The formation energy and minimum optical phonon frequency in this table rest on calculations with PBEsol in the unnamed code and cover 13 crystals of space group R3m that contain phosphorus.

\begin{tabular}{lrr}
\hline
crystal & formation energy (eV/atom) & min. optical phonon at Γ (cm⁻¹) \\
\hline
BBiAsP & 0.317 & 41.12 \\
AlB3As2P2 & -0.078 & 65.29 \\
In4SbAsP2 & -0.131 & 28.44 \\
In5As3P2 & -0.194 & 31.97 \\
GaB4AsP4 & -0.202 & 81.03 \\
InHgPSe & -0.224 & 30.46 \\
Ga2In3As2P3 & -0.230 & 36.56 \\
Ga4In3P7 & -0.288 & 35.71 \\
Al7Sb2As2P3 & -0.352 & 35.76 \\
Al8As4P3N & -0.477 & 66.60 \\
Al6GaP7 & -0.554 & 50.72 \\
NbVPC & -0.661 & 218.09 \\
Mn3PO7 & -1.766 & -63.84 \\
\hline
\end{tabular}

The table places NbVPC at the top in minimum optical phonon frequency with 218.09 cm⁻¹ and Mn3PO7 at the bottom with -63.84 cm⁻¹. In these crystals, the formation energy does not follow the minimum optical phonon frequency in any clear way.

Negative entries in this table stand for imaginary phonon frequencies. Where one appears, the structure is not stable in the form given.